Point defects in crystals that contain copper: density of states near the Fermi level and change in volume per atom

The table lists density of states near the Fermi level and change in volume per atom for 11 point defects in crystals that contain copper, calculated with r2SCAN in VASP.

```
crystal    crystal structure                      defect  DOS within 0.4 eV of the Fermi level (states/eV per atom)  change in volume (%)
CuS2                    Pa-3                    12.5% Se                                                      0.509                   2.5
Al2CuAg                 Pmm2                      25% In                                                      0.308                   4.3
Ba2YCu3O7               Pmmm                     14.3% N                                                      0.467                   0.3
Al4Cu                 I4/mmm                    12.5% Ge                                                      0.326                   1.5
Al5CuMo2              P4/mmm                       5% Hg                                                      0.169                   1.3
MgCu4Sn                F-43m  Pb-doped, cell of 24 atoms                                                      0.192                   0.9
SrCuSb              P6_3/mmc                      25% Sc                                                      0.305                  -6.9
Ta2Cu3Ag                P3m1                       25% W                                                      0.538                  -1.6
Co2NiCu                 Pmm2                      25% Pt                                                      0.877                   2.7
LiBeCuIr               F-43m  Ag-doped, cell of 32 atoms                                                      0.248                   1.7
SrCuP               P6_3/mmc  Sn-doped, cell of 24 atoms                                                      0.145                   3.7
```

The change in volume per atom ranges from -6.9 % for SrCuSb with 25% Sc to 4.3 % for Al2CuAg with 25% In. In this set, the density of states near the Fermi level does not follow the change in volume per atom in any clear way.